For 13 crystals of space group Pmmm that contain tin, the band gaps were calculated with PBEsol using VASP 6.6.1, and the results are given below. The crystal structures had been relaxed with PBE before these calculations. The mean atomic mass required no calculation. It was determined from the formula of each crystal.

```
crystal       mean atomic mass (u)  band gap (eV)
Si3SnO8                       27.6           2.73
HfSn3F10                      51.8           2.14
ZrHfSn2O8                     52.9           1.68
SrHfSnPbO6                    68.8           3.16
Cs2SnPbICl5                   89.6           1.11
Na2In3Sn2Pb                  104.4           0.00
Mn2HgSn                      107.3           0.00
Hg2Sn2TeS3                   107.8           0.00
Cs2SnPbI3Cl3                 107.9           0.97
Sn2Pb2TeS3                   109.4           0.00
Cs2Sn2I3Br3                  112.4           0.36
Cs2SnPbI5Cl                  126.2           0.95
La2In3Sn2Pb                  133.4           0.00
```

As a tendency, the band gap was smaller for crystals with a higher mean atomic mass. Against this tendency, the band gap of Cs2SnPbI5Cl (0.95 eV) was larger than that of Na2In3Sn2Pb (0.00 eV), even though its mean atomic mass was higher (126.2 u against 104.4 u).

The comparison of Cs2Sn2I3Br3 with Mn2HgSn gave another exception. Cs2Sn2I3Br3 had the higher mean atomic mass, at 112.4 u against 107.3 u, and yet its band gap was larger, at 0.36 eV against 0.00 eV. The mean band gap was 2.52 eV for the 3 crystals that contain oxygen, and 0.55 eV for the rest. Whether each of these crystals can actually be made was not shown by the calculations. Some of them exist only on paper.